### Results for crystals that contain nitrogen: elastic constant C13, electronic permittivity and birefringence

The table below lists the elastic constant C13, electronic permittivity and birefringence of 9 crystals that contain nitrogen, all calculated with PBEsol in the unnamed code.

```
crystal            C13 (GPa)  electronic relative permittivity  birefringence, extraordinary less ordinary index
HfZnGa2N4 (I-42m)      143.7                              6.53                                            0.0581
Si3N4 (P6_3/m)         113.5                              4.32                                            0.0192
BeAl2SiN4 (I-42m)      157.2                              4.63                                            0.0002
AlGa4N5 (R3m)           86.7                              5.67                                           -0.0063
Si3N4 (P31c)           127.2                              4.33                                           -0.0144
Hf3Si3N8 (R3)           87.7                              6.71                                           -0.0678
YScIn2N4 (R-3m)         98.2                              9.05                                           -0.0990
Ba2SiGeN4 (I-4)         99.5                              6.28                                           -0.1197
KMgScN2 (P-4m2)          9.8                              4.70                                           -0.4186
```

As a rule of thumb for this set, the higher the elastic constant C13, the higher the birefringence, with some exceptions. One exception is Ba2SiGeN4. Its elastic constant C13 is higher than that of AlGa4N5 (99.5 GPa against 86.7 GPa), yet its birefringence is lower (-0.1197 against -0.0063).